## Computed values for point defects in crystals that contain selenium: defect formation energy and maximum shift of a host atom

The table below gives the defect formation energy and maximum shift of a host atom of 13 point defects in crystals that contain selenium, calculated with MACE-MPA-0+D3(BJ) in MACE.

\begin{tabular}{lrrrr}
\hline
crystal & crystal structure & defect & defect formation energy (eV) & max. shift of a host atom (Å) \\
\hline
Zn2CdHg3Se3S3 & P31m & S-on-Se antisite, cell of 36 atoms & -0.16 & 0.1 \\
InSbTe2Se & R3m & Te-on-Se antisite (3-fold site), cell of 30 atoms & 0.20 & 0.1 \\
HfSn3SeS7 & R3m & Sn interstitial, cell of 25 atoms & -0.16 & 0.3 \\
WMoSe4 & P-6m2 & Mo vacancy, −1.6\% biaxial strain in the (0001) plane, cell of 23 atoms & 3.79 & 0.1 \\
Ga3InSeS3 & P3m1 & In-on-Ga antisite (site 1 of 3), cell of 32 atoms & 0.29 & 0.1 \\
Ga3InSe4 & P3m1 & In interstitial, cell of 33 atoms & 0.88 & 0.2 \\
MgZnSe2 & R-3m & Zn vacancy, cell of 27 atoms & 1.99 & 0.1 \\
WMoSe2S2 & Cm & S-on-Se antisite (site 4 of 4), cell of 24 atoms & -0.49 & 0.0 \\
Mo2TeSe2S & P3m1 & Se vacancy (site 2 of 2), cell of 23 atoms & 2.99 & 0.0 \\
Al8Se7S & Cm & Li interstitial, cell of 33 atoms & -1.31 & 0.1 \\
GaSe & P6\_3/mmc & Ga-on-Se antisite, cell of 32 atoms & 3.89 & 0.2 \\
Mo2Se3S & P-3m1 & S-on-Mo antisite (next to 3 S and 3 Se), cell of 36 atoms & 4.96 & 0.2 \\
PtSnSe2S2 & P3m1 & Sn interstitial, cell of 25 atoms & 0.11 & 1.9 \\
\hline
\end{tabular}

The values of defect formation energy span the interval between the Li interstitial in Al8Se7S, with -1.31 eV, and the S-on-Mo antisite in Mo2Se3S, with 4.96 eV. Within this set of crystals, the defect formation energy cannot be read off from the maximum shift of a host atom. The 4 crystals that contain molybdenum have a mean defect formation energy of 2.81 eV, against 0.64 eV for the rest.

Only neutral defects are included, and their energies are stated relative to the pure elements as the source and sink of atoms.